Results for crystals that contain oxygen: density and volume per atom

For 16 crystals that contain oxygen, the table shows density and volume per atom. These are results of PET-OMat-S calculations run in UPET 0.3.1. Unlike the other columns, mean atomic mass follows from the formula alone.

```
crystal             mean atomic mass (u)  density (g/cm³)  volume per atom (Å³)
CdCoC2O6 (R-3)                     29.14              4.5                10.803
MgCoO2 (Pmc2_1)                    28.81              3.9                12.266
Ti2SiGeO8 (Imm2)                   27.04              4.6                 9.791
HfSi3O8 (Cmmm)                     32.56              5.9                 9.183
Ca3VSbO7 (I4mm)                    33.74              4.2                13.245
CuHgPb2O4 (P4/mmm)                 92.82              9.0                17.212
K2NbSbO6 (P4/mmm)                  38.89              4.9                13.193
CrTeO6 (P4mm)                      34.45              4.3                13.358
LaAlBi2O6 (R3)                     67.98              7.6                14.760
HfNb2O6 (C222)                     51.14              3.5                24.462
Ba2NbFeO6 (Amm2)                   51.94              6.1                14.041
Al2O3 (Pbcn)                       20.39              4.0                 8.567
NaLiNbO2 (Cm)                      30.97              4.0                12.987
LaGaO3 (R-3c)                      51.33              7.0                12.194
Zn3CdO4 (Cm)                       46.57              5.7                13.473
Y2GaInO6 (P-6m2)                   45.83              5.6                13.649
```

The density ranges from 3.5 g/cm³ for HfNb2O6 to 9.0 g/cm³ for CuHgPb2O4. As a rule, though with exceptions, a crystal with a higher mean atomic mass here also has a higher density. HfNb2O6 and Ti2SiGeO8 are an exception. The mean atomic mass of HfNb2O6, 51.14 u, exceeds that of Ti2SiGeO8, 27.04 u, yet the density of HfNb2O6 is lower: 3.5 g/cm³ against 4.6 g/cm³. More room per atom makes HfNb2O6 less dense than Ti2SiGeO8: 24.462 Å³, compared with 9.791 Å³. That outweighs the greater mean atomic mass of HfNb2O6, since density is mean atomic mass divided by volume per atom. The mean atomic mass hardly differs between HfNb2O6 and Ba2NbFeO6, 51.14 u and 51.94 u. Their density does: 3.5 g/cm³ and 6.1 g/cm³.